### Crystals that contain magnesium and their volume per atom and formation energy

The table below covers 9 crystals that contain magnesium. The volume per atom and formation energy in it were calculated with MACE-MPA-0, using MACE. You get the mean atomic mass straight from the formula, so it isn't a calculated result.

```
crystal       structure  volume per atom (Å³)  mean atomic mass (u)  formation energy (eV/atom)
MgTi2O5            Pmmn                12.634                    25                     −3.0196
Mg3P2O8            R-3m                10.006                    20                     −2.6244
SrMgNb2Pb2O9      P-3m1                13.590                    57                     −2.4696
Mg2ZnS3            Immm                17.327                    35                     −1.1123
Mg2ZnCdSe4           Cm                27.048                    68                     −0.9562
MgZn4CdS6            C2                21.565                    49                     −0.8802
MgZnTe2            P3m1                32.220                    86                     −0.6888
La2MgCdAg4       P4/mmm                24.343                   106                     −0.2939
Mg3Cd          P6_3/mmc                21.904                    46                     −0.0722
```

So formation energy and volume per atom tend to rise together, and a higher formation energy generally means a larger volume per atom. Against the trend, Mg3Cd has a higher formation energy than Mg2ZnCdSe4, −0.0722 eV/atom against −0.9562 eV/atom, and a volume per atom that is smaller, 21.904 Å³ against 27.048 Å³. Among these crystals, Mg3Cd has the highest formation energy, −0.0722 eV/atom, while MgTi2O5 has the lowest, −3.0196 eV/atom. The 3 crystals that contain oxygen have a mean formation energy of −2.7045 eV/atom, and the rest have one of −0.6673 eV/atom.